Computed with PBEsol (VASP): volume per atom, minimum direct gap and density for 15 crystals that contain vanadium.

| crystal | volume per atom (Å³) | minimum direct gap (eV) | density (g/cm³) |
|---|---|---|---|
| VAgSeO5 (Pbcm) | 13.218 | 0.4 | 5.0 |
| NbVIr2O8 (Cmm2) | 10.656 | 0.4 | 8.5 |
| LiLaV2O7 (I-4m2) | 11.662 | 0.5 | 4.7 |
| K2NbVO6 (Fm-3m) | 11.713 | 0.6 | 4.5 |
| VInGeC (R3m) | 18.578 | 0.6 | 5.6 |
| LaVPb2O6 (Pmm2) | 16.429 | 1.4 | 7.1 |
| Ca2VN3 (C2/c) | 13.740 | 1.8 | 3.5 |
| Li7VO6 (R3) | 8.532 | 1.8 | 2.7 |
| MgVSbO6 (Cm) | 11.669 | 1.9 | 4.6 |
| NbVO5 (Pnma) | 16.463 | 2.0 | 3.2 |
| NbVO5 (Cc) | 11.160 | 2.1 | 4.8 |
| NaV2BiO7 (C2) | 15.004 | 2.3 | 4.5 |
| ScVO4 (I4_1/amd) | 11.651 | 2.6 | 3.8 |
| K3VO4 (I-42m) | 19.912 | 3.8 | 2.4 |
| Li3VO4 (Pnma) | 10.770 | 3.9 | 2.6 |

Crystals with a higher density mostly have a smaller minimum direct gap. One exception is NaV2BiO7. Its density is higher than that of Li7VO6 (4.5 g/cm³ vs 2.7 g/cm³), but its minimum direct gap is larger (2.3 eV vs 1.8 eV). Another exception is NbVO5 (Cc) against K2NbVO6. The density of NbVO5 (Cc) is higher, 4.8 g/cm³ against 4.5 g/cm³, but its minimum direct gap of 2.1 eV is larger than the 0.6 eV of K2NbVO6.